### Density and density of states near the Fermi level across a set of crystals that contain silver

Here we collect 11 crystals that contain silver and list their density and density of states near the Fermi level. All values were calculated with PBEsol, using Quantum ESPRESSO.

| crystal | structure | density (g/cm³) | DOS within 0.2 eV of the Fermi level (states/eV per atom) |
|---|---|---|---|
| Al4NiCu2Ag | Pmmm | 6.26 | 0.22 |
| AlAg | P4/nmm | 6.89 | 0.38 |
| NaAg4Sb2 | R-3m | 7.58 | 0.29 |
| InAgO | P4/mmm | 7.78 | 0.17 |
| InAg | Fd-3m | 9.13 | 0.39 |
| ScAg4 | I4/m | 9.21 | 0.35 |
| Cu3Ag2 | R-3m | 9.89 | 0.29 |
| CuAgAuSn | P3m1 | 10.59 | 0.38 |
| CuAgRu | I4mm | 10.95 | 0.89 |
| AgPt | WC type | 16.07 | 0.39 |
| Ta6AgAu | Pm-3 | 16.67 | 1.38 |

In most cases, going to a crystal with a higher density of states near the Fermi level also brings a higher density. AlAg and Cu3Ag2 run against this: AlAg has the higher density of states near the Fermi level (0.38 states/eV per atom against 0.29 states/eV per atom), yet its density is lower (6.89 g/cm³ against 9.89 g/cm³).